Outward shift of the neighbours, maximum shift of a host atom and density of states near the Fermi level across point defects in crystals that contain palladium

We look at 11 point defects in crystals that contain palladium. Their outward shift of the neighbours, maximum shift of a host atom and density of states near the Fermi level were calculated with PBE. The code was VASP 6.6.1.

```
crystal   crystal structure                                                                        defect  mean outward shift of neighbours (Å)  max. shift of a host atom (Å)  DOS within 0.4 eV of the Fermi level (states/eV per atom)
CoPd3            Cu3Au type                                           Co-on-Pd antisite, cell of 32 atoms                                 -0.05                          0.052                                                      1.415
ZnPd2                  Pnma                                    Pd vacancy (site 1 of 2), cell of 23 atoms                                 -0.04                          0.185                                                      0.367
FePd                   R-3m                                           Fe-on-Pd antisite, cell of 32 atoms                                 -0.03                          0.051                                                      0.982
ZnAl4Pd                I222  Pd-on-Zn antisite, −1.2% biaxial strain in the (100) plane, cell of 24 atoms                                 -0.03                          0.110                                                      0.353
InPdSn                 P3m1                                           Sn-on-In antisite, cell of 27 atoms                                 -0.02                          0.067                                                      0.397
Ni3Pd2               I4/mmm                          Ni vacancy (next to 4 Ni and 8 Pd), cell of 24 atoms                                 -0.01                          0.042                                                      1.491
PdPtSi2              P2_1/m                                    Si vacancy (site 1 of 2), cell of 31 atoms                                  0.01                          0.084                                                      0.243
LaPd2As2             I4/mmm                                           Pd-on-La antisite, cell of 25 atoms                                  0.02                          0.148                                                      0.442
PdPtGe                   Pm                                    Pt vacancy (site 2 of 3), cell of 26 atoms                                  0.02                          0.224                                                      0.252
Pd2BiSb               P-6m2                                           Sb-on-Pd antisite, cell of 32 atoms                                  0.13                          0.200                                                      0.481
Pd5PtSi3               Amm2                             Si-on-Pd antisite (site 2 of 3), cell of 36 atoms                                  0.16                          0.392                                                      0.234
```

As a rule, a larger maximum shift of a host atom comes with a lower density of states near the Fermi level. The rule is not strict. Compare the Sb-on-Pd antisite in Pd2BiSb with the Si vacancy in PdPtSi2. The Sb-on-Pd antisite in Pd2BiSb has the larger maximum shift of a host atom: 0.200 Å against 0.084 Å. Its density of states near the Fermi level is higher, though: 0.481 states/eV per atom against 0.243 states/eV per atom.